Crystals that contain germanium, with calculated density and bulk modulus

This table gives the density and bulk modulus of 7 crystals that contain germanium. The values come from r2SCAN calculations run in the unnamed code.

| crystal | density (g/cm³) | bulk modulus (GPa) |
|---|---|---|
| IrGe (C2/m) | 13.7 | 200.9 |
| WMoSiGe3 (Cm) | 9.9 | 192.9 |
| GeSnO4 (P-42_1m) | 6.6 | 223.6 |
| Zr2GeSnO8 (I-42m) | 6.4 | 216.5 |
| Si2GeSn (P4/mmm) | 5.1 | 79.4 |
| LiZnGe (P6_3mc) | 4.9 | 57.8 |
| Ca6Ge2SO (C2/m) | 3.0 | 50.4 |

The bulk modulus and the density tend to rise together. Where the bulk modulus is higher, the density is mostly higher too. GeSnO4 and IrGe go against this tendency. GeSnO4 has the higher bulk modulus of the two (223.6 GPa against 200.9 GPa). Yet its density is lower (6.6 g/cm³ against 13.7 g/cm³). IrGe has the highest density, with 13.7 g/cm³. Ca6Ge2SO has the lowest, with 3.0 g/cm³.